I computed the minimum direct gaps for 7 crystals of space group R-3 with G0W0@PBE, using VASP 6.6.1, and collect the results in the following table. The geometries come from a prior relaxation with r2SCAN. The mean atomic mass is not a result of my calculations. It follows directly from the formula.

```
crystal   minimum direct gap (eV)  mean atomic mass (u)
C                             6.0                    12
RbPF6                        12.2                    29
SrSnB2O6                      6.8                    32
RbAsF6                       10.6                    34
TiRuO3                        1.1                    39
RbSbF6                        9.8                    40
RbBiF6                        6.9                    51
```

No clear tendency links the mean atomic mass to the minimum direct gap among these crystals.